The table below lists the outward shift of the neighbours, defect formation energy and maximum shift of a host atom of 16 point defects in crystals that contain aluminium, all calculated with r2SCAN in the unnamed plane-wave code.

```
crystal     crystal structure                                                      defect  mean outward shift of neighbours (Å)  defect formation energy (eV)  max. shift of a host atom (Å)
AlNi                CsCl type                                Al vacancy, cell of 31 atoms                                 −0.01                          1.40                          0.023
Al2NiPt                I4/mmm           Ni-on-Al antisite (site 2 of 2), cell of 32 atoms                                 −0.01                          1.37                          0.047
YAlO3                     R32                                Al vacancy, cell of 39 atoms                                  0.30                          9.92                          1.115
ZrAl3                  I4/mmm                  Al vacancy (site 1 of 3), cell of 39 atoms                                 −0.02                          2.07                          0.064
GaAlP2                    R3m                         Ga-on-Al antisite, cell of 28 atoms                                 −0.01                          0.14                          0.016
La2Al2I              P6_3/mmc                                La vacancy, cell of 39 atoms                                  0.02                          2.81                          0.037
Al4CuPt3                   R3        Al vacancy (next to 2 Cu and 5 Pt), cell of 31 atoms                                 −0.01                          1.60                          0.166
Ba2TaAlO6              P4/mmm         O vacancy (next to 1 Al and 1 Ta), cell of 39 atoms                                  0.19                          6.22                          0.191
ScAlIn2O4               P-3m1                         In-on-Sc antisite, cell of 32 atoms                                  0.06                          5.48                          0.058
Al6SbAs5                 P3m1           As-on-Al antisite (site 4 of 6), cell of 48 atoms                                  0.13                          2.58                          0.133
AlGaCu2S4                 I-4                         Cu-on-Al antisite, cell of 32 atoms                                  0.00                          2.60                          0.090
AlGaO3                    R32                   O vacancy (site 1 of 2), cell of 39 atoms                                 −0.10                          5.42                          0.331
AlIn5Sb4N2                 Pm                  Sb vacancy (site 1 of 4), cell of 23 atoms                                 −0.25                          1.77                          0.698
AlW2N                P6_3/mmc                                Al vacancy, cell of 31 atoms                                  0.00                          1.85                          0.029
Al2In2BiP3                 Pm  Al-on-In antisite (next to 1 Bi and 3 P), cell of 32 atoms                                 −0.15                         −0.51                          0.161
Al2Cu                    Cmcm        Al vacancy (next to 8 Al and 4 Cu), cell of 35 atoms                                 −0.05                          0.50                          0.167
```

No crystal in the table exceeds the defect formation energy of the Al vacancy in YAlO3, at 9.92 eV, and none falls below that of the Al-on-In antisite in Al2In2BiP3, at −0.51 eV. Here outward shift of the neighbours and defect formation energy go hand in hand. Where the outward shift of the neighbours is larger, the defect formation energy is usually higher too. The Ga-on-Al antisite in GaAlP2 and the Sb vacancy in AlIn5Sb4N2 go against this trend. The Ga-on-Al antisite in GaAlP2 has the larger outward shift of the neighbours (−0.01 Å against −0.25 Å), yet its defect formation energy is lower, at 0.14 eV against 1.77 eV. On average, the defect formation energy is 6.76 eV for the 4 crystals that contain oxygen and 1.52 eV for the others. The defect energies are for neutral defects, with atoms exchanged with the pure elements.